Here we gather the calculated density of states near the Fermi level, volume per atom and Fermi velocity of 15 crystals of space group R-3m. Every value was obtained with PBEsol using VASP.

| crystal | DOS within 0.2 eV of the Fermi level (states/eV per atom) | volume per atom (Å³) | mean Fermi velocity (×10⁵ m/s) |
|---|---|---|---|
| LiCdO2 | 1.100 | 10.8 | 1.98 |
| Fe2SO | 1.079 | 11.4 | 2.23 |
| GaCo | 0.772 | 12.1 | 3.70 |
| LiCu | 0.332 | 12.3 | 8.93 |
| NiCu2Ag | 0.531 | 12.5 | 5.47 |
| RuSi | 0.527 | 12.9 | 6.31 |
| NbNi | 1.018 | 14.2 | 4.32 |
| IrMo | 0.791 | 14.6 | 6.37 |
| Al3Ru | 0.458 | 15.1 | 7.39 |
| TaInO2 | 0.436 | 15.1 | 6.12 |
| TiTaGe2 | 0.593 | 17.2 | 4.09 |
| ScGaP2 | 0.304 | 17.5 | 5.12 |
| AuSbS2 | 0.301 | 19.8 | 7.35 |
| CdNiTe2 | 0.544 | 22.2 | 6.18 |
| HgSbSe2 | 0.483 | 24.8 | 7.26 |

On the whole, the Fermi velocity and the density of states near the Fermi level move in opposite directions: where the Fermi velocity is higher, the density of states near the Fermi level is mostly lower, with some exceptions. Compare IrMo with ScGaP2: IrMo has the higher Fermi velocity, 6.37 ×10⁵ m/s against 5.12 ×10⁵ m/s, while its density of states near the Fermi level of 0.791 states/eV per atom is higher than the 0.304 states/eV per atom of ScGaP2. Of all the crystals in the table, LiCdO2 has the highest density of states near the Fermi level, at 1.100 states/eV per atom, whereas AuSbS2 has the lowest density of states near the Fermi level, at 0.301 states/eV per atom.